**The change in volume per atom and distance to the site's neighbours of point defects in crystals that contain aluminium**

For this report I calculated the change in volume per atom and distance to the site's neighbours of 7 point defects in crystals that contain aluminium, using PBEsol in VASP 6.6.1, and the results are gathered in the table below.

```
crystal,crystal structure,defect,change in volume (%),mean distance to neighbours (Å)
AlCo,P2_13,12.5% Si,-1.35,2.5758
AlCuO2,P6_3/mmc,"Se-doped, cell of 32 atoms",4.21,2.3982
Cr2Al,I4/mmm,20% Si,-1.92,2.6731
GaAlN2,Pmn2_1,"As-doped, cell of 32 atoms",4.93,2.2709
YSc3Al2N6,Pmm2,8.33% O,-0.43,2.2446
Al5In3Sb8,Pm,"Te-doped, cell of 32 atoms",1.10,2.8095
ZnAl4Pd,R-3m,"In-doped, cell of 24 atoms",3.16,2.7555
```

The change in volume per atom is largest for As-doped GaAlN2, at 4.93 %, and smallest for Cr2Al with 20% Si, at −1.92 %. For these crystals, the change in volume per atom and the distance to the site's neighbours seem to vary independently of each other.